### Table of electron affinity and ionisation energy for sheets that contain sulfur

Each row of the table is one of 15 sheets that contain sulfur, with its electron affinity and ionisation energy as obtained from HSE06@PBE calculations in GPAW 26.7.0. The crystal structures used here were relaxed beforehand with r2SCAN.

| crystal | electron affinity (eV) | ionisation energy (eV) |
|---|---|---|
| ZrSnS4 | 5.997 | 7.2 |
| HfSn3S8 | 5.527 | 7.2 |
| Zr3Se2S4 | 4.704 | 6.7 |
| Zr2PtSe2S4 | 4.551 | 6.5 |
| ZrPt2Se2S4 | 4.454 | 6.4 |
| Bi2Sb2Te4SeS | 4.256 | 5.4 |
| In3TeSeS | 4.075 | 6.2 |
| Al3Se2S | 3.596 | 6.3 |
| Al3TeSeS | 3.566 | 6.1 |
| Ga3TeSeS | 3.549 | 6.1 |
| Ga8Te2Se5S | 3.523 | 6.1 |
| W2SeS3 | 3.485 | 5.7 |
| Mo2TeSe2S | 3.477 | 5.3 |
| W2MoTe2Se2S2 | 3.353 | 5.2 |
| SnS | 2.987 | 5.2 |

- As a general tendency, the electron affinity and the ionisation energy rise together: crystals whose electron affinity is larger usually have a higher ionisation energy.
- Al3TeSeS and Bi2Sb2Te4SeS are one counterexample. The electron affinity of Bi2Sb2Te4SeS (4.256 eV) is larger than that of Al3TeSeS (3.566 eV), but the ionisation energy of Bi2Sb2Te4SeS (5.4 eV) is lower than that of Al3TeSeS (6.1 eV).
- The 4 crystals that contain zirconium have a mean ionisation energy of 6.7 eV, against 5.9 eV for the rest.